**Young's modulus, band gap and elastic constant C44 for crystals of four elements**

The table lists the Young's modulus, band gap and elastic constant C44 of 11 crystals of four elements, calculated with PBEsol in VASP.

| crystal | structure | Young's modulus (GPa) | band gap (eV) | C44 (GPa) |
|---|---|---|---|---|
| Mg3ZnSeS3 | Pm-3m | 124.8 | 0.0 | 50 |
| Ga2InSbAs2 | I-4m2 | 81.0 | 0.0 | 41 |
| K2SrSb2O7 | I4/mmm | 137.1 | 0.5 | 32 |
| K2NaAlF6 | Fm-3m | 75.8 | 7.0 | 27 |
| Al3Ga3Sb5As | P3m1 | 76.3 | 0.0 | 24 |
| Sr2HfNbO6 | P4/mmm | 239.3 | 0.0 | 68 |
| GaIn3Sb2P2 | R3m | 69.3 | 0.0 | 24 |
| InCd2AuSe4 | I-42m | 36.1 | 0.0 | 15 |
| NaIn2TlC2 | P-6m2 | 53.1 | 0.0 | 13 |
| Ga4SbAs2P | R3m | 93.9 | 0.0 | 35 |
| Zr4Zn3SnO12 | Im-3 | 206.0 | 3.4 | 62 |

Of all entries, Sr2HfNbO6 shows the highest elastic constant C44 (68 GPa) and NaIn2TlC2 the lowest elastic constant C44 (13 GPa). A higher elastic constant C44 mostly goes with a higher Young's modulus in this table.

Ga2InSbAs2 has a higher elastic constant C44 than K2SrSb2O7 (41 GPa against 32 GPa). Its Young's modulus is nevertheless lower: 81.0 GPa against 137.1 GPa. Of the listed crystals, 3 contain oxygen. Their mean elastic constant C44 is 54 GPa, against 29 GPa for the remainder.